### Results for films that contain silicon: density of states near the Fermi level and work function

The following table holds the density of states near the Fermi level and work function of 13 films that contain silicon. All values come from calculations with r2SCAN in VASP 6.6.1. We first relax all structures with PBE and then run the calculations on them.

\begin{tabular}{lrrrr}
\hline
crystal & crystal structure & film & DOS within 0.2 eV of the Fermi level (states/eV per atom) & work function (eV) \\
\hline
CoNiSi(100) & Pmn2\_1 & 7.4 Å & 1.022 & 4.95 \\
Zr3Si2(100) & P4/mbm & 7.1 Å & 1.018 & 3.56 \\
CoNiSiGe(010) & Pmn2\_1 & 5.3 Å & 0.987 & 4.82 \\
PrAg2Si2(100) & I4/mmm & 4.2 Å & 0.885 & 3.82 \\
TiWSi2(010) & P-6m2 & 8.9 Å & 0.723 & 3.85 \\
Co3NiSi4(100) & P2\_1 & 8.9 Å & 0.714 & 4.87 \\
LaSi(010) & Pnma & 8.0 Å & 0.644 & 2.81 \\
YNi2Si2(100) & I4/mmm & 6.0 Å & 0.630 & 4.25 \\
TiPtSi2(010) & Pmc2\_1 & 4.7 Å & 0.630 & 4.81 \\
CaCu2Si2(100) & I4/mmm & 4.1 Å & 0.540 & 3.82 \\
Co3Ni2Si10(001) & C2/m & 8.1 Å & 0.525 & 4.95 \\
CoPtSiGe(100) & P2\_1 & 14.4 Å & 0.522 & 4.77 \\
W3MoSi8(010) & Cmmm & 11.8 Å & 0.349 & 4.61 \\
\hline
\end{tabular}

In this table the density of states near the Fermi level and the work function show no clear relation. Close values of the density of states near the Fermi level (1.022 states/eV per atom for CoNiSi(100), 1.018 states/eV per atom for Zr3Si2(100)) do not bring close values of the work function, which are 4.95 eV and 3.56 eV.